Table of volume per atom, minimum direct gap and density for crystals of space group C2/m

This page collects calculated volume per atom, minimum direct gap and density for 10 crystals of space group C2/m. The calculations used PBE+D3(BJ) in VASP 6.6.1. Mean atomic masses were not calculated. They were taken from the formulas.

```
crystal	volume per atom (Å³)	mean atomic mass (u)	minimum direct gap (eV)	density (g/cm³)
MgZnCl4	21.6	38.6	4.539	2.96
NaInCl4	25.5	46.6	3.233	3.03
MgSn2O3	17.3	51.6	1.075	4.97
InSb2Se4Br	27.0	94.3	1.045	5.80
B2PN	12.0	16.7	1.044	2.31
As2S3	20.5	49.2	1.030	3.99
MoTeSe	22.0	100.8	0.937	7.60
HfSnSe4	25.1	102.2	0.726	6.75
HfPtSe4	22.7	114.9	0.493	8.40
ZrHf2TiS8	20.8	62.7	0.346	5.01
```

Where the mean atomic mass is higher, the minimum direct gap is usually smaller. NaInCl4 and B2PN go against this tendency. NaInCl4 has the higher mean atomic mass (46.6 u against 16.7 u), but its minimum direct gap is larger (3.233 eV against 1.044 eV). InSb2Se4Br and As2S3 are another exception. InSb2Se4Br has the higher mean atomic mass, with 94.3 u against 49.2 u. Yet its minimum direct gap is larger, with 1.045 eV against 1.030 eV. MgZnCl4 has the largest minimum direct gap here (4.539 eV). ZrHf2TiS8 has the smallest (0.346 eV). Averaged over the 3 crystals that contain hafnium, the minimum direct gap is 0.522 eV. For the rest it is 1.843 eV.